## Table of band gaps for crystals that contain arsenic

This entry lists 14 crystals that contain arsenic together with their band gaps, which I obtained from HSE06@PBE calculations in GPAW 26.7.0. Before these calculations I relaxed the structures with r2SCAN. Mean atomic masses follow from the formulas and are given here only for comparison.

| crystal | structure | mean atomic mass (u) | band gap (eV) |
|---|---|---|---|
| Al2SbAs | P3m1 | 62.66 | 1.07 |
| Al5GaAs5P | Cm | 50.85 | 2.05 |
| Cs4Bi2AsCl3 | Cm | 113.09 | 0.53 |
| B3AsP2 | Cm | 28.22 | 1.75 |
| Rb2KAsCl3F3 | Fmm2 | 44.83 | 4.60 |
| K2NaAsCl6 | Fm-3m | 38.88 | 4.03 |
| AlGa4As5 | R3m | 68.05 | 1.41 |
| Al4Ga2AsP5 | Cm | 39.76 | 2.15 |
| K2SnAs2 | Ibam | 69.35 | 1.54 |
| AlGa3InAs4P | Cm | 68.16 | 1.25 |
| Al5GaAs6 | Cm | 54.51 | 2.06 |
| InAsO4 | P3_121 | 42.29 | 4.24 |
| In5As2P3 | C2 | 81.69 | 0.81 |
| AlGa4As4P | Imm2 | 63.65 | 1.76 |

On the whole, the mean atomic mass is lower where the band gap is larger. Compare Rb2KAsCl3F3 with B3AsP2: the first has the larger band gap (4.60 eV against 1.75 eV) and still the higher mean atomic mass (44.83 u against 28.22 u).